## Maximum zone-centre phonon frequency without LO shift, Young's modulus and volume per atom computed for crystals of space group C222 that contain silicon

For 12 crystals of space group C222 that contain silicon, the table gives the maximum zone-centre phonon frequency without LO shift, Young's modulus and volume per atom as calculated in UPET at the PET-OMat-S level.

| crystal | max. phonon at Γ, no LO shift (cm⁻¹) | Young's modulus (GPa) | volume per atom (Å³) |
|---|---|---|---|
| TaMo2Si6 | 417.18 | 323.9 | 13.905 |
| Ta2NbSi6 | 394.98 | 311.9 | 14.727 |
| ZrTi2TaSi8 | 415.28 | 246.8 | 14.962 |
| Hf2CoRu3Si4 | 502.70 | 207.4 | 15.034 |
| HfTa2Si6 | 385.75 | 278.6 | 15.186 |
| Hf2CoPt3Si4 | 540.77 | 180.2 | 15.280 |
| Hf3VSi8 | 392.98 | 233.6 | 15.357 |
| ZrHfTi2Si8 | 395.71 | 219.7 | 15.399 |
| Ta3Si4As2 | 384.40 | 243.1 | 15.431 |
| Hf2TiSi6 | 359.13 | 202.2 | 15.624 |
| Hf3TaSi8 | 374.30 | 243.6 | 15.809 |
| Hf3NbSi8 | 373.07 | 242.9 | 15.820 |

Compared pair by pair, the crystal whose volume per atom is larger usually has the lower maximum zone-centre phonon frequency without LO shift. The tendency does not hold for Hf2CoPt3Si4 and Ta2NbSi6. Although Hf2CoPt3Si4 has a larger volume per atom (15.280 Å³ against 14.727 Å³), its maximum zone-centre phonon frequency without LO shift of 540.77 cm⁻¹ is higher than the 394.98 cm⁻¹ of Ta2NbSi6. In the series Hf3VSi8 15.357 Å³, Hf3NbSi8 15.820 Å³, Hf3TaSi8 15.809 Å³, one element moves down its group, but the volume per atom does not change in one direction throughout. Keep in mind that such calculations do not show whether a crystal can be made. Some of the crystals listed exist only on paper.